Calculated with PBEsol in VASP 6.6.1, the band gap and Young's modulus of 11 crystals that contain gallium are collected in the table below.

```
crystal      structure  band gap (eV)  Young's modulus (GPa)
MgGa2GeN4         Pmm2            0.9                 226.99
MgTiGaIr         F-43m            1.0                 162.19
LiGa3       Cu3Au type            0.0                  61.10
AlGa4As4P         Imm2            0.9                 110.00
AlGaTeS2          P4_3            2.2                  48.23
GaInCu2Se4         I-4            0.0                  68.69
GaBSbAs           Pmm2            0.0                 125.24
GaAu2BiO4        P-3m1            0.3                  78.10
Mg3GaN           Pm-3m            0.0                 134.01
Al4GaAs5          Imm2            1.3                 101.44
GaHgSbS            R3m            0.0                  62.57
```

There is no evident trend linking band gap to Young's modulus in the data below. Of all entries, MgGa2GeN4 has the highest Young's modulus at 226.99 GPa, while AlGaTeS2 has the lowest at 48.23 GPa. Averaged over the 3 crystals that contain magnesium, the Young's modulus is 174.40 GPa, against 81.92 GPa for the rest.